Crystals that contain sulfur: minimum direct gaps

The minimum direct gaps shown here for 16 crystals that contain sulfur come from HSE06@PBE calculations run in GPAW. The crystal structures had been relaxed with PBEsol before these calculations. No calculation is involved in the mean atomic mass, which is taken from the formula.

```json
[
  {"crystal": "MgZn2SeS2", "structure": "I-4m2", "mean atomic mass (u)": 49.69, "minimum direct gap (eV)": 3.10},
  {"crystal": "Li3AuS2", "structure": "Ibam", "mean atomic mass (u)": 46.99, "minimum direct gap (eV)": 2.60},
  {"crystal": "Mg3Zn5SeS7", "structure": "P3m1", "mean atomic mass (u)": 43.95, "minimum direct gap (eV)": 2.84},
  {"crystal": "MgZn2S3", "structure": "Pmn2_1", "mean atomic mass (u)": 41.87, "minimum direct gap (eV)": 3.63},
  {"crystal": "ZrHfS4", "structure": "Pmmn", "mean atomic mass (u)": 66.33, "minimum direct gap (eV)": 1.76},
  {"crystal": "Sn2S3", "structure": "Pnma", "mean atomic mass (u)": 66.72, "minimum direct gap (eV)": 1.12},
  {"crystal": "InAgS2", "structure": "R3m", "mean atomic mass (u)": 71.70, "minimum direct gap (eV)": 1.67},
  {"crystal": "Mg3CdS4", "structure": "P3m1", "mean atomic mass (u)": 39.20, "minimum direct gap (eV)": 3.16},
  {"crystal": "GePbTeS", "structure": "R3m", "mean atomic mass (u)": 109.87, "minimum direct gap (eV)": 0.80},
  {"crystal": "Na5AlSe2S2", "structure": "P2_1", "mean atomic mass (u)": 36.40, "minimum direct gap (eV)": 3.42},
  {"crystal": "Pb2SeS", "structure": "P3m1", "mean atomic mass (u)": 131.36, "minimum direct gap (eV)": 1.53},
  {"crystal": "KNbS2", "structure": "P6_3/mmc", "mean atomic mass (u)": 49.03, "minimum direct gap (eV)": 1.73},
  {"crystal": "LiAg2PS4", "structure": "I-42m", "mean atomic mass (u)": 47.74, "minimum direct gap (eV)": 2.95},
  {"crystal": "KY3TeSeS3", "structure": "P-6", "mean atomic mass (u)": 67.62, "minimum direct gap (eV)": 1.83},
  {"crystal": "Ba3SO2", "structure": "I4/mmm", "mean atomic mass (u)": 79.34, "minimum direct gap (eV)": 3.12},
  {"crystal": "Hf2Sn2SeS7", "structure": "Cm", "mean atomic mass (u)": 74.82, "minimum direct gap (eV)": 0.92}
]
```

As a rule, a larger minimum direct gap goes with a lower mean atomic mass in this table, though not in every case. Ba3SO2 and KNbS2 go against this tendency. The minimum direct gap of Ba3SO2 is larger (3.12 eV against 1.73 eV), but its mean atomic mass is higher (79.34 u against 49.03 u). With almost equal minimum direct gap (3.16 eV for Mg3CdS4, 3.12 eV for Ba3SO2), the two still differ clearly in mean atomic mass: 39.20 u and 79.34 u.